For each of 9 crystals that contain tin, the table shows the volume per atom, bulk modulus and longitudinal speed of sound. These are calculated values (PET-MAD-S 1.6, UPET).

```
crystal      structure  volume per atom (Å³)  bulk modulus (GPa)  longitudinal speed of sound (km/s)
Ge4Sn3Te6Se         Cm                 29.55                  28                               2.976
SnSb         rock salt                 28.70                  57                               3.807
MgIn2SnAs4        Aem2                 28.12                  52                               4.090
SiGe4Sn2Pb          Pm                 27.80                  53                               4.011
Cd4GeSn3As8         C2                 27.59                  55                               3.958
Si11Sn5             Pm                 24.30                  67                               5.521
AuPdSnBi          P3m1                 22.99                  77                               2.894
Si5Sn             P3m1                 22.36                  76                               6.487
Hf5SnC6          P-62m                 14.97                 169                               5.503
```

Where the bulk modulus is higher, the volume per atom is usually smaller. Compare SnSb and SiGe4Sn2Pb. The bulk modulus is 57 GPa for SnSb and 53 GPa for SiGe4Sn2Pb, so SnSb has the higher bulk modulus. Still, its volume per atom of 28.70 Å³ is larger than the 27.80 Å³ of SiGe4Sn2Pb. The largest volume per atom belongs to Ge4Sn3Te6Se (29.55 Å³), the smallest volume per atom to Hf5SnC6 (14.97 Å³).